Crystals that contain germanium: elastic constant C11, longitudinal speed of sound and volume per atom

Here we compare 10 crystals that contain germanium by their elastic constant C11, longitudinal speed of sound and volume per atom. All values come from calculations with PBEsol in GPAW.

```
crystal,C11 (GPa),longitudinal speed of sound (km/s),volume per atom (Å³)
GeO2 (rutile),302,8.3,9.48
SiGeSn2O8 (I-4),356,6.5,10.08
Si3Ge5 (P-43m),132,6.0,21.81
Be2SiGeAs4 (I-4),132,5.8,19.29
Ge2SeS (P4/mmm),136,5.1,20.25
Ge3Se2S (P-3m1),133,5.0,20.59
TiTaGe2 (R-3m),209,4.8,17.19
TaSi3Ge4 (P-43m),101,4.6,22.61
HfGe (rock salt),302,4.3,19.46
BaGaGeH (P3m1),123,4.2,20.67
```

The elastic constant C11 and the volume per atom tend to move in opposite directions: a higher elastic constant C11 usually comes with a smaller volume per atom. The tendency does not hold for Ge2SeS and Be2SiGeAs4. Although Ge2SeS has a higher elastic constant C11 (136 GPa against 132 GPa), its volume per atom is larger than that of Be2SiGeAs4 (20.25 Å³ against 19.29 Å³). The lowest elastic constant C11 belongs to TaSi3Ge4 (101 GPa), the highest elastic constant C11 to SiGeSn2O8 (356 GPa).